## Films with (110) faces and their band gap and electron affinity

This table collects band gap and electron affinity for 7 films with (110) faces, each calculated with PBEsol in Quantum ESPRESSO 7.5. The calculations start from structures already relaxed with r2SCAN.

| crystal | crystal structure | film | band gap (eV) | electron affinity (eV) |
|---|---|---|---|---|
| SiO2(110) | C222_1 | 4.4 Å | 5.618 | 2.8 |
| NaH(110) | rock salt | 11.9 Å | 2.729 | 1.3 |
| BeS(110) | zinc blende | 20.7 Å | 2.698 | 3.7 |
| NaNO2(110) | Imm2 | 15.2 Å | 2.341 | 3.3 |
| SrC2(110) | I4/mmm | 8.7 Å | 1.661 | 2.9 |
| AlSb(110) | zinc blende | 8.8 Å | 0.759 | 4.2 |
| AlAs(110) | zinc blende | 6.0 Å | 0.345 | 5.0 |

Crystals with a larger electron affinity mostly have a smaller band gap. The trend does not hold for BeS(110) and SrC2(110). Although the electron affinity of BeS(110) is larger (3.7 eV versus 2.9 eV), its band gap is larger (2.698 eV versus 1.661 eV). Of all entries, SiO2(110) has the largest band gap (5.618 eV) and AlAs(110) the smallest (0.345 eV).